The table below lists the mean nearest-neighbour distance, density, density of states near the Fermi level and formation energy of 11 crystals of space group Cmcm, all calculated with PBEsol in VASP.

```
crystal,mean nearest-neighbour distance (Å),density (g/cm³),DOS within 0.2 eV of the Fermi level (states/eV per atom),formation energy (eV/atom)
CoRu,2.39,11.40,1.27,0.1225
TaCu,2.57,13.91,0.71,0.1081
MgBi2,3.13,8.95,0.53,-0.0818
ZrCdH3,1.95,6.21,0.25,-0.1794
Ir2W,2.69,21.68,0.58,-0.3082
AlPtRu,2.63,12.74,0.86,-0.4550
CoB,1.95,7.64,0.35,-0.4600
LaMnSi2,2.54,5.78,0.44,-0.6544
TiMoB3,2.00,6.36,0.40,-0.6703
TiHS2,2.01,3.20,0.38,-0.9799
SrNbO3,2.15,6.05,0.34,-2.8482
```

A larger mean nearest-neighbour distance tended to go with a higher density of states near the Fermi level in this table. One case ran the other way: MgBi2, with the larger mean nearest-neighbour distance (3.13 Å against 2.39 Å for CoRu), had a density of states near the Fermi level of 0.53 states/eV per atom, lower than the 1.27 states/eV per atom of CoRu.